Each row is one of 7 crystals of four elements, with its calculated longitudinal speed of sound and elastic constant C12. The method was rVV10, and the program was the unnamed code.

| crystal | structure | longitudinal speed of sound (km/s) | C12 (GPa) |
|---|---|---|---|
| PbAs2Te2S2 | R-3m | 3.467 | 24 |
| SrCdPF | P4/nmm | 4.266 | 24 |
| ZnGa2SiAs4 | I-42m | 4.919 | 42 |
| ZnAl2SiAs4 | I-42m | 5.438 | 46 |
| ZnCdC2N4 | R-3m | 5.432 | 73 |
| Ba2TiRuO6 | P4/mmm | 6.637 | 112 |
| La2MnCdO6 | R-3 | 5.228 | 118 |

Of the crystals, 3 contain arsenic. Their mean elastic constant C12 is 37 GPa, against 82 GPa for the others. Crystals with a higher longitudinal speed of sound tend to have a higher elastic constant C12. ZnAl2SiAs4 and La2MnCdO6 go against this. ZnAl2SiAs4 has the higher longitudinal speed of sound (5.438 km/s against 5.228 km/s) but the lower elastic constant C12 (46 GPa against 118 GPa).

Whether each of these crystals can be made is not shown by such calculations. Some are purely hypothetical.